Crystals of space group P6_3mc: band gap, lattice parameter a, formation energy and density

For 6 crystals of space group P6_3mc, we calculated the band gap, lattice parameter a, formation energy and density with PW91 in SIESTA 5.4.2, and the results are gathered in the table below.

| crystal | band gap (eV) | a (Å) | formation energy (eV/atom) | density (g/cm³) |
|---|---|---|---|---|
| Al2GaN3 | 3.1 | 3.162 | -1.28 | 4.1 |
| LuPdGe | 0.0 | 4.393 | -0.88 | 10.2 |
| LuAuGe | 0.0 | 4.454 | -0.74 | 12.0 |
| TiAlWC | 0.0 | 3.027 | -0.52 | 8.3 |
| TiRuWC | 0.0 | 2.972 | -0.38 | 11.1 |
| LuCdGe | 0.0 | 4.740 | -0.35 | 9.2 |

The highest density in the table belongs to LuAuGe (12.0 g/cm³). The lowest density belongs to Al2GaN3 (4.1 g/cm³). There is a general tendency for the density to be lower in crystals whose band gap is larger. For the 3 crystals that contain germanium, the mean density comes to 10.5 g/cm³. The remaining crystals average 7.8 g/cm³.